## Computed density of states near the Fermi level, density and volume per atom: crystals of space group R-3m

SIESTA calculations with BLYP give the density of states near the Fermi level, density and volume per atom listed here for 6 crystals of space group R-3m. Unlike the other columns, mean atomic mass needs no calculation beyond the formula.

\begin{tabular}{lrrrr}
\hline
crystal & DOS within 0.2 eV of the Fermi level (states/eV per atom) & density (g/cm³) & mean atomic mass (u) & volume per atom (Å³) \\
\hline
CaZrBi2 & 0.27 & 7.111 & 137.32 & 32.066 \\
CaZrSb2 & 0.23 & 5.192 & 93.71 & 29.968 \\
Sc & 1.96 & 3.007 & 44.96 & 24.822 \\
CaZrAs2 & 0.15 & 4.804 & 70.29 & 24.296 \\
CaZrP2 & 0.14 & 3.602 & 48.31 & 22.274 \\
Li & 0.49 & 0.590 & 6.94 & 19.527 \\
\hline
\end{tabular}

The highest density belongs to CaZrBi2 (7.111 g/cm³), the lowest to Li (0.590 g/cm³). Every crystal holds the same rank in density as in mean atomic mass. Going down the group, the density increases at every step: CaZrP2 3.602 g/cm³, CaZrAs2 4.804 g/cm³, CaZrSb2 5.192 g/cm³, CaZrBi2 7.111 g/cm³.